## Phosphorus-doped crystals, with calculated distance to the site's neighbours, maximum gap near the Fermi level, change in volume per atom and substitution energy

Listed below are 11 phosphorus-doped crystals. For each, the distance to the site's neighbours, maximum gap near the Fermi level, change in volume per atom and substitution energy were calculated with PBEsol, using the unnamed code.

| crystal | crystal structure | defect | mean distance to neighbours (Å) | max. gap near the Fermi level (eV) | change in volume (%) | substitution energy (eV) |
|---|---|---|---|---|---|---|
| MgGeN2 | Pna2_1 | P-doped, cell of 32 atoms | 2.31 | 2.12 | 4.2 | 2.07 |
| Al3GaO6 | Cm | P-doped, cell of 30 atoms | 2.31 | 2.32 | 4.1 | 6.88 |
| Ba3ZnN2O | P4/mmm | P-doped, cell of 28 atoms | 2.11 | 0.63 | 3.9 | -0.20 |
| K2PtC2 | P-3m1 | P-doped, cell of 30 atoms | 1.59 | 0.61 | 3.9 | 0.70 |
| HfO2 | Pbca | P-doped, cell of 48 atoms | 2.46 | 2.12 | 2.9 | 9.09 |
| AlAgO2 | R-3m | P-doped, cell of 52 atoms | 2.32 | 0.72 | 2.8 | 6.72 |
| TaNbO5 | P2/m | P-doped, cell of 28 atoms | 2.48 | 0.78 | 2.7 | 5.35 |
| AlGa7N8 | Cm | P-doped, cell of 48 atoms | 2.21 | 1.88 | 2.6 | 2.29 |
| BC2N | P222_1 | P-doped, −0.8% biaxial strain in the (010) plane, cell of 32 atoms | 1.75 | 1.29 | 2.2 | 4.14 |
| SiC | zinc blende | P-doped, cell of 54 atoms | 1.82 | 1.22 | -0.5 | 1.16 |
| IrSnSe | P2_1/c | P-doped, cell of 36 atoms | 2.47 | 0.28 | -1.2 | 0.73 |

Crystals with a higher substitution energy mostly have a larger maximum gap near the Fermi level as well. This is a tendency, and exceptions occur. P-doped AlAgO2 and P-doped MgGeN2 go against this tendency. P-doped AlAgO2 has the higher substitution energy of the two (6.72 eV against 2.07 eV). Yet its maximum gap near the Fermi level is smaller (0.72 eV against 2.12 eV). The maximum gap near the Fermi level ranges from 0.28 eV for P-doped IrSnSe to 2.32 eV for P-doped Al3GaO6. Only neutral defects are considered. Their energies assume exchange of atoms with the pure elements.